## Crystals that contain nitrogen and their minimum direct gaps

This table covers 17 crystals that contain nitrogen. It gives their minimum direct gaps, calculated with PBE+D4. The program was CP2K. Before these calculations, the structures were relaxed with PBE. The mass column needs no calculation. The formula fixes it.

| crystal | structure | mean atomic mass (u) | minimum direct gap (eV) |
|---|---|---|---|
| Si3N4 | Fd-3m | 20.0 | 3.3 |
| Al2InN3 | Cm | 35.1 | 1.8 |
| Si3N4 | I-43d | 20.0 | 4.2 |
| Al3InN4 | P-43m | 31.5 | 2.5 |
| GaBPN | R3m | 31.4 | 0.7 |
| Al2GaN3 | Cm | 27.6 | 3.2 |
| Mg2Zn2Si4P3N5 | P1 | 28.4 | 2.0 |
| BaLi4N2 | I4_1/amd | 27.6 | 1.1 |
| Ga3AlN4 | R-3m | 36.5 | 1.4 |
| AlN | wurtzite | 20.5 | 4.1 |
| GaAlN2 | P3m1 | 31.2 | 2.4 |
| Si3N4 | P31c | 20.0 | 4.8 |
| AlN | rock salt | 20.5 | 5.3 |
| Al2Ga5InN8 | Cm | 39.3 | 1.6 |
| MgZnSi2N4 | Pc | 25.2 | 3.9 |
| AlIn2N3 | Cmc2_1 | 49.8 | 0.9 |
| Al3GaIn2N6 | Cm | 38.7 | 1.6 |

As a rule, the minimum direct gap is smaller where the mean atomic mass is higher. The rule is not strict. Compare Al3InN4 and BaLi4N2. The mean atomic mass of Al3InN4 is higher: 31.5 u against 27.6 u. But its minimum direct gap is larger: 2.5 eV against 1.1 eV. For the 5 crystals that contain silicon, the minimum direct gap averages 3.6 eV. The remaining crystals average 2.2 eV.